For 8 sheets that contain sulfur, the electron affinity and band gap were calculated with r2SCAN+D3(BJ) using GPAW 26.7.0, and the results are collected in the table below.

```
crystal	form	electron affinity (eV)	band gap (eV)
ZnPS3	single layer	3.610	2.72
GeS2	3 layers	4.284	1.64
GeSnS4	2 layers	4.500	1.60
Sb2S3	single layer	4.053	1.57
In2S3	2 layers	5.838	1.26
Hf4TiSnS12	2 layers	5.897	0.81
TiZnAs2S8	single layer	5.528	0.68
GeSnSe2S2	2 layers	5.634	0.45
```

The band gap ranges from 0.45 eV for GeSnSe2S2 to 2.72 eV for ZnPS3. As a rule, though not in every case, the band gap is smaller where the electron affinity is larger. The tendency does not hold for In2S3 and TiZnAs2S8. The electron affinity is 5.838 eV for In2S3 and 5.528 eV for TiZnAs2S8, while the band gap is 1.26 eV and 0.68 eV respectively, so the band gap of In2S3 is larger.